Worked example: electron affinity and ionisation energy of films with (110) faces

Consider 11 films with (110) faces. For each of them, electron affinity and ionisation energy were calculated with LDA, using PySCF, and the results are collected in the table. Structural relaxation was not part of these runs: it had been done before with PBEsol.

```
crystal       crystal structure                    film  electron affinity (eV)  ionisation energy (eV)
SnSe(110)             rock salt                   4.2 Å                   3.952                    5.02
PbTe(110)             rock salt                  11.4 Å                   4.545                    4.73
CdSe(110)           zinc blende                   6.5 Å                   4.305                    5.73
Hg2SeS(110)                   –   9 Å, S at the surface                   5.071                    5.64
Pb2TeS(110)              P4/mmm                   9.4 Å                   4.386                    4.48
CsCl(110)             CsCl type                   5.8 Å                   1.273                    5.56
HgSe(110)                     –  9 Å, Se at the surface                   4.827                    5.38
In3As2P(110)             C222_1                  17.1 Å                   4.197                    4.96
Cd2SeS(110)                   –   8 Å, S at the surface                   5.209                    5.48
Ba2AgSb(110)            Heusler                  11.6 Å                   2.971                    3.05
GaP(110)            zinc blende                   3.8 Å                   3.994                    5.72
```

For this set, knowing electron affinity tells us little about ionisation energy. The 5 crystals that contain selenium have a mean ionisation energy of 5.45 eV. The others average 4.75 eV.

The ionisation energy ranges from 3.05 eV for Ba2AgSb(110) up to 5.73 eV for CdSe(110). Both CdSe(110) and Pb2TeS(110) have close values of electron affinity (4.305 eV and 4.386 eV), yet CdSe(110) has an ionisation energy of 5.73 eV and Pb2TeS(110) one of 4.48 eV.